Computed elastic constant C33, formation energy, Young's modulus and elastic constant C11 across crystals that contain tantalum

We report the elastic constant C33, formation energy, Young's modulus and elastic constant C11 of 20 crystals that contain tantalum, calculated at the LDA level with the unnamed code.

<table>
<tr><th>crystal</th><th>structure</th><th>C33 (GPa)</th><th>formation energy (eV/atom)</th><th>Young's modulus (GPa)</th><th>C11 (GPa)</th></tr>
<tr><td>Ta2VN3</td><td>R32</td><td>910</td><td>−1.530</td><td>629</td><td>670.20</td></tr>
<tr><td>Ta2NbN3</td><td>R32</td><td>876</td><td>−1.541</td><td>625</td><td>674.05</td></tr>
<tr><td>Ta2WN3</td><td>R32</td><td>841</td><td>−1.207</td><td>577</td><td>694.60</td></tr>
<tr><td>TiTaNbC3</td><td>P3m1</td><td>568</td><td>−0.778</td><td>549</td><td>616.67</td></tr>
<tr><td>TaN</td><td>P-62m</td><td>740</td><td>−1.544</td><td>512</td><td>582.26</td></tr>
<tr><td>YTaC2</td><td>R-3m</td><td>451</td><td>−0.575</td><td>407</td><td>451.56</td></tr>
<tr><td>Rb2TaNbO6</td><td>P4/mmm</td><td>448</td><td>−2.880</td><td>331</td><td>448.91</td></tr>
<tr><td>Na2TaNbO6</td><td>P4/mmm</td><td>484</td><td>−2.849</td><td>293</td><td>484.60</td></tr>
<tr><td>TaGeC2</td><td>P6_3mc</td><td>352</td><td>0.394</td><td>233</td><td>356.69</td></tr>
<tr><td>Na2Li2Ta3NbO12</td><td>R3</td><td>249</td><td>−2.933</td><td>201</td><td>233.75</td></tr>
<tr><td>NaLiTaNbO6</td><td>R3</td><td>240</td><td>−2.899</td><td>189</td><td>224.02</td></tr>
<tr><td>KNaTaNbO6</td><td>R3</td><td>255</td><td>−2.900</td><td>184</td><td>246.54</td></tr>
<tr><td>Na2Li2TaNb3O12</td><td>R3</td><td>234</td><td>−2.865</td><td>178</td><td>217.27</td></tr>
<tr><td>TaP</td><td>P-62m</td><td>305</td><td>−0.387</td><td>156</td><td>220.82</td></tr>
<tr><td>TaCu</td><td>WC type</td><td>329</td><td>0.262</td><td>146</td><td>265.56</td></tr>
<tr><td>TaPbS2</td><td>P6_3/mmc</td><td>211</td><td>−1.041</td><td>82</td><td>178.80</td></tr>
<tr><td>Rb3TaO8</td><td>I-42m</td><td>63</td><td>−1.713</td><td>48</td><td>96.15</td></tr>
<tr><td>CsRb2TaO8</td><td>I-42m</td><td>62</td><td>−1.717</td><td>43</td><td>90.32</td></tr>
<tr><td>Cs3TaO8</td><td>I-42m</td><td>58</td><td>−1.734</td><td>38</td><td>81.97</td></tr>
<tr><td>Cs2RbTaO8</td><td>I-42m</td><td>59</td><td>−1.719</td><td>35</td><td>83.80</td></tr>
</table>

Where the Young's modulus is higher, the elastic constant C11 is usually higher too. For NaLiTaNbO6 and TaCu, the trend is reversed: 189 GPa against 146 GPa in Young's modulus, but 224.02 GPa against 265.56 GPa in elastic constant C11, so the elastic constant C11 of NaLiTaNbO6 is lower.

An additional deviation involves Ta2VN3 and Ta2WN3. Despite a higher Young's modulus of 629 GPa against 577 GPa for Ta2WN3, Ta2VN3 has an elastic constant C11 of 670.20 GPa, which is lower than the value of 694.60 GPa for Ta2WN3. Crystals that contain nitrogen (4 in total) have a mean Young's modulus of 586 GPa, against 195 GPa for the others. Among all entries, Ta2VN3 has the highest Young's modulus at 629 GPa, while Cs2RbTaO8 has the lowest at 35 GPa.

Calculations of this kind do not show whether all of these crystals can be made, and some exist only on paper.